For 10 crystals of space group R-3m we have calculated the bulk modulus and elastic constant C13 with PET-MAD-S 1.6, using UPET, and the results are collected in the following table.

| crystal | bulk modulus (GPa) | C13 (GPa) |
|---|---|---|
| Nb5C2N3 | 263.7 | 219.74 |
| Ti3Nb2N5 | 255.0 | 202.79 |
| TiNbSi2 | 133.0 | 118.18 |
| GaInN2 | 212.9 | 99.86 |
| Sc4C3 | 114.2 | 76.20 |
| Sr3V2O8 | 89.8 | 66.46 |
| Y4GaSb | 54.0 | 41.30 |
| Hg2AsI | 42.7 | 33.37 |
| CaGa2Sb2 | 46.2 | 31.87 |
| Ba2AuClO2 | 43.5 | 30.12 |

Of all the crystals in the table, Nb5C2N3 has the highest bulk modulus, 263.7 GPa, and Hg2AsI the lowest, 42.7 GPa. As a broad tendency, the crystals with the higher elastic constant C13 are also those with the higher bulk modulus, but the tendency admits exceptions.

Exceptions exist, and TiNbSi2 and GaInN2 provide one. Although TiNbSi2 has the higher elastic constant C13 of the two, 118.18 GPa against 99.86 GPa, its bulk modulus of 133.0 GPa is lower than that of GaInN2, 212.9 GPa. The 3 crystals that contain nitrogen have a mean bulk modulus of 243.9 GPa, the others one of 74.8 GPa.